The table below lists the elastic constant C44, estimated Vickers hardness and volume per atom of 13 crystals of space group P3m1, calculated with PET-OMat-S in UPET 0.3.1. Unlike the other columns, the mean atomic mass comes straight from the formula and not from the calculations. Keep in mind that these results do not show whether every crystal here can actually be made, and some are known only from calculations.

```
crystal      C44 (GPa)  estimated Vickers hardness (GPa)  volume per atom (Å³)  mean atomic mass (u)
In3As2P           24.1                              4.18                 28.57                  87.5
In3AsPN           25.0                              4.06                 23.77                  77.4
Al4In2As3P3       30.0                              5.19                 23.96                  54.6
Al3SbAs2          30.3                              5.13                 25.68                  58.8
Ga3BSbP3          30.6                              5.34                 20.20                  54.3
AlIn2P3           31.6                              5.35                 24.45                  58.3
GaIn2AsN2         31.6                              5.18                 18.33                  67.0
Al2InP3           35.7                              6.07                 22.59                  43.6
Ga3As2P           36.0                              6.18                 22.81                  65.0
Al3As2P           37.1                              6.28                 22.62                  43.6
Al4AsP3           37.5                              6.71                 21.51                  34.5
Si5Ge5Sn2         37.6                              6.35                 24.22                  61.7
SiGe2             43.9                              7.49                 22.58                  57.8
```

As a tendency, a crystal with a higher elastic constant C44 also has a higher estimated Vickers hardness. GaIn2AsN2 and Ga3BSbP3 go against this tendency. The elastic constant C44 is 31.6 GPa for GaIn2AsN2 and 30.6 GPa for Ga3BSbP3, so it is higher for GaIn2AsN2, but the estimated Vickers hardness of GaIn2AsN2 is lower: 5.18 GPa compared with 5.34 GPa. If you split the table into the 6 crystals that contain indium and the rest, the mean estimated Vickers hardness is 5.00 GPa for the first group and 6.21 GPa for the second.